The table below lists the change in volume per atom and substitution energy of 8 iodine-doped crystals, calculated with PBE+D3(BJ) in GPAW.

| crystal | crystal structure | defect | change in volume (%) | substitution energy (eV) |
|---|---|---|---|---|
| TaW3Te2S6 | P3m1 | I-doped, cell of 36 atoms | 1.00 | -0.3 |
| VWTe2S2 | P3m1 | I-doped, cell of 24 atoms | 0.22 | -0.2 |
| ZrHfSe4 | P-3m1 | I-doped, cell of 36 atoms | 1.11 | 0.0 |
| RuBr3 | P6_3/mcm | I-doped, cell of 24 atoms | 1.31 | 0.2 |
| Se | P3_221 | I-doped, cell of 27 atoms | 2.41 | 0.5 |
| InSe | P-6m2 | I-doped, cell of 32 atoms | 1.78 | 0.8 |
| Al4TeSe2S | P3m1 | I-doped, cell of 32 atoms | 1.35 | 1.1 |
| HfTeS | P3m1 | I-doped, cell of 27 atoms | 3.61 | 1.1 |

The data suggest that the substitution energy is generally higher in crystals whose change in volume per atom is larger. One departure from the trend involves I-doped Se and I-doped Al4TeSe2S: I-doped Se has the larger change in volume per atom of the two (2.41 % versus 1.35 %) but the lower substitution energy (0.5 eV versus 1.1 eV).